## Sheets that contain tellurium: mean nearest-neighbour distance and band gap

For 19 sheets that contain tellurium, mean nearest-neighbour distance and band gap were calculated with LDA using VASP. The results are given below.

\begin{tabular}{lrrr}
\hline
crystal & form & mean nearest-neighbour distance (Å) & band gap (eV) \\
\hline
GePbTeC & 2 layers & 2.264 & 0.000 \\
Pt2TeO & single layer & 2.342 & 0.000 \\
W3TeSeS4 & single layer & 2.433 & 1.762 \\
MnPTe3 & single layer & 2.493 & 0.000 \\
Ge2Sn2TeSe3S4 & single layer & 2.521 & 0.000 \\
W3TeSe5 & single layer & 2.531 & 1.592 \\
Hf3TeSeS4 & single layer & 2.556 & 0.509 \\
NbWTe3S & single layer & 2.570 & 0.000 \\
In3TeSeS & single layer & 2.594 & 1.528 \\
ZrTeSe & 2 layers & 2.723 & 0.000 \\
Zr2PtSnTe8 & single layer & 2.765 & 0.000 \\
Sc2GeTe4 & single layer & 2.847 & 0.650 \\
BiSbTeSe2 & single layer & 2.851 & 0.817 \\
In2GeTe4 & single layer & 2.867 & 0.000 \\
Bi3Sb3Te6Se2S & single layer & 2.913 & 0.767 \\
BiSb3Te6 & single layer & 2.995 & 0.707 \\
Bi2Te2Se & parallel, Te over Te & 2.999 & 0.504 \\
SnBiSbTe4 & single layer & 3.040 & 0.612 \\
Bi2Te3 & 3 layers & 3.071 & 0.329 \\
\hline
\end{tabular}

Sorting the entries by band gap does not produce any clear trend in mean nearest-neighbour distance. Mean band gap: 1.118 eV for the 3 crystals that contain tungsten, 0.401 eV for the remaining ones.